We calculate the minimum direct gaps of 13 crystals of space group P-1. We use PBEsol and run the calculations in VASP 6.6.1. The table below shows the results. No calculation gives the mean atomic mass. We take it from the formula.

| crystal | mean atomic mass (u) | minimum direct gap (eV) |
|---|---|---|
| K4SnO4 | 37.7 | 2.5 |
| RbIn2AgBr8 | 88.5 | 0.8 |
| Ga8GeSnO16 | 38.7 | 2.2 |
| Ca2MgP2H4O10 | 17.4 | 5.7 |
| CsSb2Se4 | 98.9 | 1.2 |
| Al2Fe3Si3 | 38.2 | 0.2 |
| Na4SnO4 | 30.5 | 2.2 |
| Li4SiO4 | 13.3 | 5.1 |
| Y6NiI10 | 109.5 | 0.4 |
| Li4SnO4 | 23.4 | 2.6 |
| LiBeBO3 | 12.5 | 6.2 |
| CsP2H5O8 | 20.5 | 5.5 |
| K2SnSe3 | 72.3 | 1.6 |

The minimum direct gap of LiBeBO3 is 6.2 eV. This is the largest value here. The smallest value belongs to Al2Fe3Si3, at 0.2 eV. The table shows a trend. The mean atomic mass is usually lower in crystals whose minimum direct gap is larger. Al2Fe3Si3 has a minimum direct gap of 0.2 eV and a mean atomic mass of 38.2 u. CsSb2Se4 has a larger minimum direct gap, 1.2 eV. Its mean atomic mass, 98.9 u, is nonetheless higher. This pair goes against the trend. Follow one element down its group: Li4SnO4 2.6 eV, Na4SnO4 2.2 eV, K4SnO4 2.5 eV. The minimum direct gap does not change in one direction. The 8 crystals that contain oxygen have a mean minimum direct gap of 4.0 eV. The others have a mean of 0.8 eV.